### Calculated surface energy, density of states near the Fermi level and work function of films with (010) faces

Listed below are 11 films with (010) faces with their surface energy, density of states near the Fermi level and work function. All values were calculated with r2SCAN in VASP 6.6.1.

```
crystal,crystal structure,film,surface energy (J/m²),DOS within 0.2 eV of the Fermi level (states/eV per atom),work function (eV)
NiPdGe2(010),P2_1/m,3.5 Å,1.147,0.629,5.0
PtRu5(010),Pmmn,6.4 Å,3.094,1.149,5.3
HfTi3N2(010),Amm2,6.9 Å,2.354,0.709,3.6
TaAsP(010),C2/m,10.0 Å,1.851,0.246,4.7
TiGe2(010),Fddd,6.4 Å,1.256,0.451,4.7
NiPdSiGe(010),Pmc2_1,5.9 Å,1.680,0.489,4.3
NiPtSi2(010),Pmc2_1,5.8 Å,2.144,0.609,4.7
Nb3CN2(010),Amm2,13.7 Å,3.228,0.405,4.3
Ta2MoCN2(010),Amm2,13.6 Å,3.542,0.391,4.5
TiMo3N2(010),Imm2,8.4 Å,2.003,0.549,3.9
ZrTiN2(010),C2/m,4.7 Å,2.916,0.548,3.0
```

Within this table, the work function gives no clear indication of the density of states near the Fermi level. The density of states near the Fermi level is highest for PtRu5(010) (1.149 states/eV per atom) and lowest for TaAsP(010) (0.246 states/eV per atom).